Computed values for crystals of three elements: longitudinal speed of sound, Young's modulus and mean nearest-neighbour distance

We look at 8 crystals of three elements in this table. The columns hold the longitudinal speed of sound, Young's modulus and mean nearest-neighbour distance. Every value was calculated with VASP 6.6.1 using r2SCAN.

```
crystal	structure	longitudinal speed of sound (km/s)	Young's modulus (GPa)	mean nearest-neighbour distance (Å)
Rb2ZrCl6	Fm-3m	2.90	20.0	2.72
GeSnS4	P222_1	3.27	30.2	2.29
AgSbS2	R3m	3.83	29.3	2.57
In3Sb2As	Imm2	3.84	62.1	2.71
Cu3PSe4	P-43m	4.42	70.1	2.35
BaSiF6	R-3m	4.83	77.2	1.83
Cd2SnO4	spinel	5.42	112.7	2.08
WTeO6	P4/mmm	8.24	356.3	1.89
```

For Rb2ZrCl6 the mean nearest-neighbour distance is 2.72 Å. No crystal in the table goes above that. For BaSiF6 it is 1.83 Å, and none goes below. A rough rule holds in this set. A higher Young's modulus tends to come with a smaller mean nearest-neighbour distance. Treat it as a tendency only. Not every pair follows the trend. For In3Sb2As the Young's modulus is 62.1 GPa and the mean nearest-neighbour distance is 2.71 Å. For GeSnS4 they are 30.2 GPa and 2.29 Å. So In3Sb2As has the higher Young's modulus, but its mean nearest-neighbour distance is larger.